# Films with (010) faces that contain silicon and their calculated work function and density of states near the Fermi level

The following table summarises the work function and density of states near the Fermi level of 11 films with (010) faces that contain silicon, each calculated with PBEsol as implemented in SIESTA. All structures were taken from an earlier relaxation with PBE.

```
crystal	crystal structure	film	work function (eV)	DOS within 0.2 eV of the Fermi level (states/eV per atom)
ZrTiSi4(010)	Amm2	5.4 Å	4.2	0.80
NiPdSi2(010)	Pmc2_1	17.8 Å	4.3	0.42
HfTiSi2(010)	P2_1/m	3.7 Å	4.0	0.73
TiSi(010)	Cmmm	16.8 Å	3.4	0.66
NiPtSi2(010)	Pmc2_1	11.7 Å	4.6	0.50
Si6GeC(010)	Cm	7.4 Å	4.8	0.20
Pt4SiGe(010)	C2/m	6.0 Å	4.9	0.33
WMoSi4(010)	Cmmm	11.8 Å	4.4	0.41
TiVSi4(010)	Amm2	8.7 Å	4.3	0.58
Ni3Pd2PtSi3(010)	Amm2	21.3 Å	4.7	0.28
PdPtSi2(010)	P2_1/m	5.4 Å	4.7	0.43
```

Of all entries, Pt4SiGe(010) shows the largest work function, at 4.9 eV, while TiSi(010) shows the smallest work function, at 3.4 eV. Looking down the table, one sees that the density of states near the Fermi level mostly runs opposite to the work function: crystals with a larger work function usually have a lower density of states near the Fermi level.

The trend does not hold for ZrTiSi4(010) and TiSi(010). Although ZrTiSi4(010) has the larger work function of the two (4.2 eV against 3.4 eV), its density of states near the Fermi level is higher than that of TiSi(010) (0.80 states/eV per atom against 0.66 states/eV per atom). The tendency is broken again by NiPtSi2(010) and NiPdSi2(010). For NiPtSi2(010) we find a larger work function than for NiPdSi2(010), namely 4.6 eV against 4.3 eV, and yet a density of states near the Fermi level of 0.50 states/eV per atom, which is higher than the 0.42 states/eV per atom found for NiPdSi2(010). Averaged over the 4 crystals that contain titanium, the work function is 4.0 eV. For the others, the mean is 4.6 eV.